# Minimum direct gaps of crystals of two elements

I ran RS-DDH calculations in VASP for 15 crystals of two elements, and the table collects the resulting minimum direct gaps. All structures used here come from an earlier relaxation with r2SCAN. The mean atomic mass column comes from the chemical formula alone, not from the calculations.

| crystal | mean atomic mass (u) | minimum direct gap (eV) |
|---|---|---|
| GaP (wurtzite) | 50.3 | 2.09 |
| SiO2 (P6_222) | 20.0 | 10.20 |
| GeN2 (Pa-3) | 33.5 | 4.33 |
| ZrO2 (C2/m) | 41.1 | 7.08 |
| GaP (zinc blende) | 50.3 | 2.61 |
| Ga2O3 (R-3c) | 37.5 | 5.60 |
| TeO3 (R-3c) | 43.9 | 3.27 |
| AlAs (P4_2/mnm) | 51.0 | 2.24 |
| AlAs (zinc blende) | 51.0 | 2.80 |
| AlN (P4_2/mnm) | 20.5 | 5.79 |
| TiO2 (Pbca) | 26.6 | 3.69 |
| MoN2 (P6_3/mmc) | 41.3 | 1.49 |
| CdTe (zinc blende) | 120.0 | 1.30 |
| Cu2O (Pn-3m) | 47.7 | 1.58 |
| GaN (zinc blende) | 41.9 | 3.06 |

At the top end of the minimum direct gap column sits SiO2 with 10.20 eV. At the bottom end sits CdTe with 1.30 eV. Crystals with a larger minimum direct gap tend to have a lower mean atomic mass, though this is a tendency rather than a strict rule. AlAs (zinc blende) and MoN2 are a case where the trend breaks. Although AlAs (zinc blende) has the larger minimum direct gap, at 2.80 eV versus 1.49 eV, its mean atomic mass is higher, at 51.0 u versus 41.3 u. A similar case is ZrO2 against TiO2. The minimum direct gap of ZrO2 is larger (7.08 eV versus 3.69 eV), but its mean atomic mass of 41.1 u is higher than the 26.6 u of TiO2. Among the crystals, 6 contain oxygen. Their average minimum direct gap is 5.24 eV, against 2.86 eV for the rest of the table.